### Summary of maximum gap near the Fermi level and distance to the site's neighbours for point defects in crystals that contain gallium

Listed here are 16 point defects in crystals that contain gallium with their maximum gap near the Fermi level and distance to the site's neighbours, all calculated at the r2SCAN level using the unnamed code.

| crystal | crystal structure | defect | max. gap near the Fermi level (eV) | mean distance to neighbours (Å) |
|---|---|---|---|---|
| GaN | zinc blende | Al-doped, cell of 32 atoms | 2.317 | 1.8941 |
| Ga2InP3 | I-4m2 | Sn-doped, cell of 30 atoms | 1.517 | 2.5379 |
| Al4GaInN6 | Cm | O-doped, cell of 48 atoms | 2.536 | 2.0078 |
| GaInAsP | R3m | Si-doped, cell of 28 atoms | 0.578 | 2.4920 |
| Ga2AsP | Cm | 12.5% S | 1.350 | 2.4621 |
| Ga5InP6 | Cm | As-doped, cell of 24 atoms | 1.627 | 2.4684 |
| GaSb | zinc blende | Cu-doped, cell of 32 atoms | 0.415 | 2.5178 |
| GaAgO2 | R-3m | Pb-doped, cell of 28 atoms | 1.529 | 2.3235 |
| Al2Ga2AsP3 | Cm | Ge-doped, cell of 32 atoms | 1.325 | 2.4272 |
| Al3Ga4Sb7 | Cm | As-doped, cell of 42 atoms | 1.001 | 2.5068 |
| Al2Ga4SbAs5 | Pm | Bi-doped, cell of 48 atoms | 0.487 | 2.6480 |
| GaCuTe2 | I-42d | 25% Ag | 0.636 | 2.7359 |
| Ga4GeO8 | C2/m | Se-doped, cell of 39 atoms | 2.544 | 2.3941 |
| GaInO3 | P6_3/mmc | 12.5% Al | 2.298 | 1.8778 |
| NbGaO4 | C2/m | 16.7% Zn | 3.529 | 2.0429 |
| Ga7SbAs3P3 | Imm2 | Sn-doped, cell of 28 atoms | 0.581 | 2.5839 |

The distance to the site's neighbours generally runs against the maximum gap near the Fermi level: where one is larger, the other is usually smaller. The tendency does not hold for GaCuTe2 with 25% Ag against Cu-doped GaSb: the maximum gap near the Fermi level is larger for GaCuTe2 with 25% Ag (0.636 eV against 0.415 eV), whereas its distance to the site's neighbours is larger (2.7359 Å against 2.5178 Å). The 4 crystals that contain oxygen have a mean distance to the site's neighbours of 2.1596 Å, against 2.4402 Å for the rest.